Effective electron mass and ionisation energy calculated for sheets that contain germanium

Calculations with r2SCAN+rVV10 in VASP give the effective electron mass and ionisation energy of the 6 sheets that contain germanium listed in the table below.

| crystal | form | electron mass (mₑ) | ionisation energy (eV) |
|---|---|---|---|
| GeSnS3 | single layer | 0.51 | 5.860 |
| GeO | 2 layers | 0.37 | 5.205 |
| GeBi2Te4 | 2 layers | 0.10 | 5.136 |
| GeBiSbTe4 | 2 layers | 0.10 | 4.862 |
| GeSnSb4Te8 | single layer | 0.10 | 4.803 |
| GeH | 2 layers | 0.06 | 5.014 |

The effective electron mass spans a range from 0.06 mₑ for GeH up to 0.51 mₑ for GeSnS3. Crystals with a higher ionisation energy tend to have a larger effective electron mass as well, though the rule is not without exceptions. Compare GeH with GeSnSb4Te8. The ionisation energy is 5.014 eV for GeH and 4.803 eV for GeSnSb4Te8, so that of GeH is higher. Even so, the effective electron mass of GeH, 0.06 mₑ, is smaller than that of GeSnSb4Te8, 0.10 mₑ. Taking the 3 crystals that contain tellurium on their own, we find a mean effective electron mass of 0.10 mₑ. For the remaining crystals the mean is 0.31 mₑ.